## Results for crystals of space group P-4m2 that contain fluorine, density, formation energy and lattice parameter a

The table below gives the density, formation energy and lattice parameter a of 10 crystals of space group P-4m2 that contain fluorine, all calculated with PBEsol in VASP.

| crystal | density (g/cm³) | formation energy (eV/atom) | a (Å) |
|---|---|---|---|
| Cu2NF | 5.801 | -0.187 | 2.8752 |
| Cu2AsF | 6.270 | -0.390 | 2.9417 |
| Co2NF | 6.268 | -0.456 | 2.7311 |
| Lu3Si2F | 7.926 | -1.090 | 3.6470 |
| La3Si2F | 5.163 | -1.146 | 4.1672 |
| Y3SiGeF | 4.674 | -1.220 | 3.9237 |
| Y3Ge2F | 5.176 | -1.288 | 3.9445 |
| HfMoN2F2 | 8.759 | -1.613 | 3.5765 |
| Ba2Hf2N3F3 | 7.968 | -2.387 | 4.1914 |
| Ba2CdSe2F2 | 5.708 | -2.445 | 4.2448 |

The lattice parameter a is largest for Ba2CdSe2F2 (4.2448 Å) and smallest for Co2NF (2.7311 Å). In most cases, the crystal with the higher formation energy has the smaller lattice parameter a. Not every pair follows the tendency. La3Si2F has a higher formation energy than HfMoN2F2 (-1.146 eV/atom against -1.613 eV/atom), yet its lattice parameter a of 4.1672 Å is larger than the 3.5765 Å of HfMoN2F2.